The densities of states near the Fermi level of 9 crystals that contain rhodium, calculated at the SCAN level with VASP, are listed in the table. The crystal structures had been relaxed beforehand with PBE. The values of the mean atomic mass are derived from the composition alone and are not results of the calculations.

| crystal | structure | mean atomic mass (u) | DOS within 0.2 eV of the Fermi level (states/eV per atom) |
|---|---|---|---|
| TiRh4W | F-43m | 107.22 | 1.474 |
| Co2PtRh | R-3m | 103.96 | 1.068 |
| Fe5CoRh4 | P4/m | 74.98 | 0.785 |
| Fe5CuRh4 | P4/m | 75.44 | 0.784 |
| CoRhBiAs | P3m1 | 111.44 | 0.665 |
| NbRh3 | Cu3Au type | 100.41 | 0.502 |
| Al2CuRh | Heusler | 55.10 | 0.342 |
| Al3NiRhRu | P4mm | 57.27 | 0.261 |
| RhSi | P2_1/c | 65.50 | 0.080 |

The densities of states near the Fermi level range from 0.080 states/eV per atom for RhSi to 1.474 states/eV per atom for TiRh4W. Crystals with a higher density of states near the Fermi level tend to show a higher mean atomic mass as well. This tendency is not followed by Co2PtRh and CoRhBiAs. Although the density of states near the Fermi level of Co2PtRh is higher (1.068 states/eV per atom against 0.665 states/eV per atom), its mean atomic mass of 103.96 u is lower than the 111.44 u of CoRhBiAs. Another deviation is observed for Fe5CoRh4 relative to NbRh3. The density of states near the Fermi level of Fe5CoRh4 is higher, at 0.785 states/eV per atom compared with 0.502 states/eV per atom, whereas its mean atomic mass is lower, at 74.98 u compared with 100.41 u.